Calculated maximum gap near the Fermi level, change in volume per atom and substitution energy for cadmium-doped crystals that contain phosphorus

Let's start with the table. It has 12 cadmium-doped crystals that contain phosphorus, and the maximum gap near the Fermi level, change in volume per atom and substitution energy for each come from calculations with r2SCAN in the unnamed code.

```
crystal,crystal structure,defect,max. gap near the Fermi level (eV),change in volume (%),substitution energy (eV)
In3AgP2Se2,P-4m2,"Cd-doped, cell of 32 atoms",0.6,-0.386,0.859
Al2GaP3,P3m1,"Cd-doped, cell of 24 atoms",1.6,1.724,1.717
Ga3InP4,Amm2,"Cd-doped, cell of 32 atoms",1.3,-0.275,1.201
GaIn3AsP3,Cm,"Cd-doped, cell of 32 atoms",0.8,-0.179,1.069
Al4Ga4As5P3,Pm,"Cd-doped, cell of 32 atoms",1.4,1.276,1.399
Cu3PSe4,Pmn2_1,"Cd-doped, cell of 32 atoms",0.2,3.056,0.135
AlIn5AsP5,P3m1,"Cd-doped, cell of 48 atoms",1.0,0.734,1.565
Cu2AgPS4,I-42m,"Cd-doped, cell of 32 atoms",1.4,3.338,1.130
NaSrIn3P4,P-43m,"Cd-doped, cell of 36 atoms",0.4,1.354,0.858
Al4Ga3P7,R3m,"Cd-doped, cell of 42 atoms",1.5,0.980,1.715
Al3In5As4P4,Cm,"Cd-doped, cell of 32 atoms",1.0,-0.311,0.964
GaAlP2,R3m,"Cd-doped, cell of 28 atoms",0.9,1.262,1.650
```

There's a tendency here. Where the substitution energy is higher, the maximum gap near the Fermi level is usually larger as well. Against the trend, Cd-doped GaAlP2 has a higher substitution energy than Cd-doped Cu2AgPS4, 1.650 eV against 1.130 eV, and a maximum gap near the Fermi level that is smaller, 0.9 eV against 1.4 eV.

The 6 crystals that contain aluminium have a mean substitution energy of 1.502 eV, and the rest have one of 0.875 eV. Among these crystals, Cd-doped Al2GaP3 has the highest substitution energy, 1.717 eV, while Cd-doped Cu3PSe4 has the lowest, 0.135 eV. These are neutral defects. Their energies are given for exchanging atoms with the pure elements.